The table below lists the net spin moment per atom, volume per atom and density of states near the Fermi level of 9 crystals that contain cobalt, as calculated with PBE in Quantum ESPRESSO.

| crystal | structure | net moment per atom (μB) | volume per atom (Å³) | DOS within 0.2 eV of the Fermi level (states/eV per atom) |
|---|---|---|---|---|
| BaSrCoNiO5 | Pmmm | 0.49 | 13.065 | 0.8 |
| La2AlCo2As | P4mm | 0.14 | 21.153 | 0.7 |
| LaCo2P2 | I4/mmm | 0.17 | 16.022 | 0.8 |
| CoNiRu2 | Pmmm | 0.37 | 12.332 | 1.3 |
| Co2AgRu | P3m1 | 0.80 | 13.455 | 1.0 |
| Co3Se4 | C2/m | 0.03 | 16.138 | 0.8 |
| BaCoNiAs2 | I-4m2 | 0.26 | 20.217 | 0.9 |
| CoCu3 | Pmmm | 0.40 | 11.659 | 0.9 |
| TiCo3 | Cu3Au type | 0.67 | 11.683 | 1.1 |

There is a tendency for net spin moment per atom and volume per atom to run in opposite directions: a larger net spin moment per atom generally comes with a smaller volume per atom. An exception is Co2AgRu: its net spin moment per atom is larger than that of CoCu3 (0.80 μB against 0.40 μB), yet its volume per atom is larger (13.455 Å³ against 11.659 Å³). Looking down the column for net spin moment per atom, we find the largest value for Co2AgRu (0.80 μB) and the smallest for Co3Se4 (0.03 μB).